### Maximum gap near the Fermi level and maximum atomic spin moment of point defects in crystals that contain tin

All values in the following table come from PBEsol calculations in Quantum ESPRESSO and give the maximum gap near the Fermi level and maximum atomic spin moment of 10 point defects in crystals that contain tin.

```json
[
  {"crystal": "TiCd2SnO6", "crystal structure": "R3", "defect": "Ga-doped, cell of 40 atoms", "max. gap near the Fermi level (eV)": 2.21, "max. spin moment of an atom (μB)": 0.07},
  {"crystal": "Cs2SnBr6", "crystal structure": "Fm-3m", "defect": "16.7% Se", "max. gap near the Fermi level (eV)": 1.79, "max. spin moment of an atom (μB)": 0.47},
  {"crystal": "Si2SnO6", "crystal structure": "C2", "defect": "Sb-doped, cell of 36 atoms", "max. gap near the Fermi level (eV)": 1.71, "max. spin moment of an atom (μB)": 0.18},
  {"crystal": "SnSe2O6", "crystal structure": "P2_1/c", "defect": "4.17% N", "max. gap near the Fermi level (eV)": 1.89, "max. spin moment of an atom (μB)": 0.57},
  {"crystal": "MgSnO3", "crystal structure": "R32", "defect": "25% Ga", "max. gap near the Fermi level (eV)": 2.50, "max. spin moment of an atom (μB)": 0.18},
  {"crystal": "Si4GeSnN8", "crystal structure": "P1", "defect": "Al-doped, cell of 28 atoms", "max. gap near the Fermi level (eV)": 2.54, "max. spin moment of an atom (μB)": 0.10},
  {"crystal": "BaSnO3", "crystal structure": "cubic perovskite", "defect": "25% Fe", "max. gap near the Fermi level (eV)": 0.36, "max. spin moment of an atom (μB)": 3.09},
  {"crystal": "Al2Cd3SnO8", "crystal structure": "Cm", "defect": "Cd vacancy (site 2 of 3), cell of 27 atoms", "max. gap near the Fermi level (eV)": 0.92, "max. spin moment of an atom (μB)": 0.24},
  {"crystal": "Zn2SiSnO6", "crystal structure": "P2_1/c", "defect": "Ga-doped, cell of 40 atoms", "max. gap near the Fermi level (eV)": 2.04, "max. spin moment of an atom (μB)": 0.07},
  {"crystal": "WSnO5", "crystal structure": "Pm", "defect": "Ta-doped, cell of 28 atoms", "max. gap near the Fermi level (eV)": 1.81, "max. spin moment of an atom (μB)": 0.15}
]
```

Sorting the table by maximum gap near the Fermi level shows the maximum atomic spin moment mostly falling, so crystals with a larger maximum gap near the Fermi level usually have a smaller maximum atomic spin moment. The tendency does not hold for SnSe2O6 with 4.17% N and Sb-doped Si2SnO6. Although the maximum gap near the Fermi level of SnSe2O6 with 4.17% N is larger (1.89 eV against 1.71 eV), its maximum atomic spin moment is larger than that of Sb-doped Si2SnO6 (0.57 μB against 0.18 μB).